A table of calculated band gap, lattice parameter a and lattice parameter b for crystals of space group C222 that contain oxygen

The table lists the band gap, lattice parameter a and lattice parameter b of 17 crystals of space group C222 that contain oxygen, calculated with PBE in Quantum ESPRESSO 7.5.

\begin{tabular}{lrrr}
\hline
crystal & band gap (eV) & a (Å) & b (Å) \\
\hline
TiSn2O6 & 2.81 & 6.00 & 10.273 \\
HfNb2O6 & 0.00 & 5.79 & 10.678 \\
ZrHf3O8 & 4.30 & 5.67 & 10.647 \\
HfV2O6 & 0.00 & 5.65 & 10.299 \\
Zr2HfTiO8 & 3.02 & 5.59 & 10.504 \\
ZrHf2TiO8 & 3.00 & 5.59 & 10.449 \\
HfNbGe2O8 & 0.00 & 5.50 & 10.199 \\
Ti3TaO8 & 0.00 & 5.47 & 9.713 \\
Ti3WO8 & 0.00 & 5.47 & 9.667 \\
Ti3NbO8 & 0.00 & 5.47 & 9.725 \\
ZrGe3O8 & 2.32 & 5.39 & 9.691 \\
Ti3VO8 & 0.00 & 5.36 & 9.598 \\
HfTiGe2O8 & 2.96 & 5.35 & 10.001 \\
Si2SnO6 & 3.21 & 5.24 & 9.610 \\
HfSi2O6 & 4.93 & 5.22 & 9.916 \\
ZrSi2O6 & 5.06 & 5.21 & 9.968 \\
TiC2O6 & 2.73 & 4.29 & 9.031 \\
\hline
\end{tabular}

Among these crystals, the lattice parameter b was largest for HfNb2O6, with 10.678 Å, and smallest for TiC2O6, with 9.031 Å. In general, a larger lattice parameter b went together with a larger lattice parameter a, although not in every case. Against this tendency, the lattice parameter b of ZrSi2O6 (9.968 Å) exceeded that of Ti3WO8 (9.667 Å), while the lattice parameter a of ZrSi2O6, at 5.21 Å, was smaller than that of Ti3WO8, at 5.47 Å. For the 8 crystals that contain hafnium, the mean lattice parameter b came to 10.337 Å. For the remaining crystals it came to 9.697 Å.